Volume per atom, bulk modulus and transverse speed of sound of crystals of space group Cm

We calculated the volume per atom, bulk modulus and transverse speed of sound of 13 crystals of space group Cm with PET-OMat-S in UPET, and the results are listed below.

```
crystal         volume per atom (Å³)  bulk modulus (GPa)  transverse speed of sound (km/s)
Mg3ZnCd2Te6                     34.2               34.87                              1.71
ZnCdHg3Te4Se                    33.9               36.21                              1.50
ZnCd3Te2Se2                     31.2               40.53                              1.72
Al3Ga3Bi2SbAs3                  27.7               48.75                              2.34
Nb2AsP                          17.0              172.01                              3.69
NbWAs2P2                        16.9              140.77                              3.32
Ta3NbAsP3                       16.4              195.38                              3.24
NiPd2Pt2                        14.6              192.76                              1.93
HfW2SnN4O4                      14.2              190.42                              2.88
W3Si5Ge                         14.0              206.75                              3.87
Co3Ni3Pd4                       12.8              173.87                              2.37
CoCu                            11.4              166.17                              2.74
Fe3CoNi3                        11.2              155.55                              2.74
```

No crystal here goes above the bulk modulus of W3Si5Ge, which is 206.75 GPa, or below that of Mg3ZnCd2Te6, which is 34.87 GPa. A higher bulk modulus mostly goes with a higher transverse speed of sound here, although the trend is not strict. NiPd2Pt2 goes against this: its bulk modulus is higher than that of NbWAs2P2 (192.76 GPa against 140.77 GPa), yet its transverse speed of sound is lower (1.93 km/s against 3.32 km/s).

These results do not show whether each crystal can be made. Some of them exist only on paper so far.